### Computed shear modulus, Debye temperature and volume per atom across crystals of space group Cm

The table covers 14 crystals of space group Cm. Each row gives shear modulus, Debye temperature and volume per atom as calculated with GFN1-xTB, using tblite.

```
crystal      shear modulus (GPa)  elastic Debye temperature (K)  volume per atom (Å³)
Be6TeSe5                    66.4                         484.11                  17.8
Al5Ga2As6P                  30.1                         323.39                  22.2
In6SbAs3P2                  15.8                         188.95                  28.4
In5AsP4                     23.0                         245.10                  26.9
Ga4SbAs2P                   29.1                         278.49                  24.8
Al4AsP3                     35.8                         434.74                  21.4
Si3GeSn4                    20.2                         228.18                  27.4
Ga5InAs3P3                  33.1                         310.55                  23.4
Si4Ge5Sn2C                  32.4                         316.96                  21.7
GaInP2                      33.5                         323.44                  24.0
Al2Ga2SbAs3                 24.2                         263.18                  23.9
Si6GeSn                     39.5                         408.09                  23.3
Al3Ga3As4P2                 32.3                         333.40                  22.4
B3AsP2                     134.9                         845.10                  12.3
```

B3AsP2 has the highest shear modulus in the table, 134.9 GPa, and In6SbAs3P2 the lowest, 15.8 GPa. On the whole, the Debye temperature rises with the shear modulus: where the shear modulus is higher, the Debye temperature tends to be higher too. Ga5InAs3P3 and Al5Ga2As6P go against this: Ga5InAs3P3 has the higher shear modulus (33.1 GPa against 30.1 GPa), yet its Debye temperature is lower, 310.55 K against 323.39 K.